Crystals that contain mercury: densities of states near the Fermi level

We report calculated densities of states near the Fermi level for 7 crystals that contain mercury. Calculations used LDA in GPAW 26.7.0. All structures had been relaxed with r2SCAN+D3(BJ) prior to these calculations. The mean atomic masses listed are formula-based values, not calculation results.

| crystal | mean atomic mass (u) | DOS within 0.2 eV of the Fermi level (states/eV per atom) |
|---|---|---|
| HgF (rock salt) | 110 | 0.43 |
| Hg2GeSnO5 (P3m1) | 75 | 0.16 |
| HgF (wurtzite) | 110 | 0.30 |
| ZnHgSe2 (C2/m) | 106 | 0.41 |
| HgI (zinc blende) | 164 | 0.75 |
| HgF (zinc blende) | 110 | 0.39 |
| HgI (rock salt) | 164 | 0.61 |

The density of states near the Fermi level ranges from 0.16 states/eV per atom for Hg2GeSnO5 to 0.75 states/eV per atom for HgI (zinc blende). A higher density of states near the Fermi level is mostly accompanied by a higher mean atomic mass. For ZnHgSe2 and HgF (wurtzite) the trend does not hold: ZnHgSe2 has the higher density of states near the Fermi level (0.41 states/eV per atom, 0.30 states/eV per atom for HgF (wurtzite)), and its mean atomic mass of 106 u is lower than the 110 u of HgF (wurtzite).